# Results for crystals that contain indium, transverse speed of sound, elastic constant C13 and elastic constant C33

With GFN1-xTB in tblite 0.8.0, the transverse speed of sound, elastic constant C13 and elastic constant C33 were calculated for 7 crystals that contain indium. The results are listed in the table.

| crystal | transverse speed of sound (km/s) | C13 (GPa) | C33 (GPa) |
|---|---|---|---|
| In5As2P3 (I-4m2) | 2.0 | 52.2 | 79.98 |
| GaInP2 (R3m) | 2.8 | 43.3 | 134.98 |
| AlIn5As2P4 (P3m1) | 2.2 | 41.3 | 119.32 |
| Al4InP5 (R3m) | 3.4 | 40.4 | 132.82 |
| Ga2InAs3 (P3m1) | 2.1 | 39.4 | 107.33 |
| Ga3InAsP3 (P3m1) | 2.8 | 36.7 | 147.75 |
| Ga4InAs5 (R3m) | 2.2 | 35.9 | 107.86 |

A tendency is seen between elastic constant C33 and transverse speed of sound. Where the elastic constant C33 is higher, the transverse speed of sound is mostly higher too. One exception is Ga3InAsP3 compared with Al4InP5: Ga3InAsP3 has the higher elastic constant C33 of the two (147.75 GPa against 132.82 GPa), yet its transverse speed of sound is lower (2.8 km/s against 3.4 km/s). Compare GaInP2 and Al4InP5. Their elastic constant C33 is close (134.98 GPa, 132.82 GPa). Their transverse speed of sound clearly differs (2.8 km/s, 3.4 km/s). At the top of the range in transverse speed of sound stands Al4InP5, with 3.4 km/s. At the bottom stands In5As2P3, with 2.0 km/s.